**Calculated values of width of the top valence band and c/a ratio for crystals that contain zirconium**

This table gives the width of the top valence band and c/a ratio of 6 crystals that contain zirconium. All values were calculated with PBEsol using the unnamed code.

```
crystal            top valence band width (eV)   c/a
ZrO2 (anatase)                             0.4  2.66
Sr3Zr2O7 (I4/mmm)                          0.5  5.05
PbZrO3 (R3c)                               0.7  2.47
SrZrO3 (P4mm)                              0.8  1.02
ZrO2 (P4_2/nmc)                            0.9  1.44
ZrS2 (CdI2 type)                           2.3  1.55
```

The width of the top valence band ranges from 0.4 eV for ZrO2 (anatase) to 2.3 eV for ZrS2. In general, the c/a ratio is smaller where the width of the top valence band is larger, though not in every case. This does not hold for ZrS2 and SrZrO3. Although the width of the top valence band of ZrS2 is larger (2.3 eV compared with 0.8 eV), its c/a ratio of 1.55 is larger than the 1.02 of SrZrO3.